Lattice parameter a and density for a set of crystals of space group P-4m2 that contain phosphorus

Values of lattice parameter a and density for 7 crystals of space group P-4m2 that contain phosphorus are given below. They were calculated with VASP 6.6.1 at the r2SCAN+D4 level. The mean atomic mass needs no calculation. It is fixed by the formula.

```
crystal   a (Å)  mean atomic mass (u)  density (g/cm³)
GaBP2    3.4752                    36             3.82
B2SbP    3.4320                    44             4.99
Ga2PN    3.5441                    46             5.03
AlInP2   4.0007                    51             3.73
Ga2AsP   3.9183                    61             4.80
Ga2SbP   4.0817                    73             5.06
In2AsP   4.2341                    84             5.20
```

The mean atomic mass and the lattice parameter a tend to increase together in this table. B2SbP and GaBP2 go against this tendency. B2SbP has the higher mean atomic mass of the two (44 u against 36 u). Yet its lattice parameter a is smaller: 3.4320 Å against 3.4752 Å.